Crystals of space group F-43m that contain tin compared by density and volume per atom

For 13 crystals of space group F-43m that contain tin, density and volume per atom were calculated with PBE in VASP 6.6.1 and are tabulated below. Mean atomic masses are taken from the formulas rather than computed.

| crystal | density (g/cm³) | volume per atom (Å³) | mean atomic mass (u) |
|---|---|---|---|
| W4Sn | 13.18 | 21.52 | 171 |
| SnTe5 | 6.85 | 30.59 | 126 |
| Zn4SnN | 6.80 | 16.05 | 66 |
| TlSnH3 | 6.64 | 16.30 | 65 |
| SiSn5 | 6.17 | 27.89 | 104 |
| Sn4Se | 5.51 | 33.39 | 111 |
| SiSn4 | 5.10 | 32.73 | 101 |
| SnH5 | 4.99 | 6.86 | 21 |
| SnBr4Cl | 4.74 | 27.65 | 79 |
| SnC4 | 4.73 | 11.70 | 33 |
| Sn2C3 | 4.26 | 21.30 | 55 |
| SnO2 | 4.10 | 20.33 | 50 |
| Rb4SrSn | 2.62 | 57.83 | 91 |

Extremes of volume per atom: Rb4SrSn at 57.83 Å³ and SnH5 at 6.86 Å³. Volume per atom and mean atomic mass tend to increase together across the table. The trend does not hold for Rb4SrSn and W4Sn: with a larger volume per atom (57.83 Å³ against 21.52 Å³), Rb4SrSn has a lower mean atomic mass (91 u against 171 u). The volume per atom barely separates W4Sn (21.52 Å³) from Sn2C3 (21.30 Å³), whereas the mean atomic mass does: 171 u against 55 u.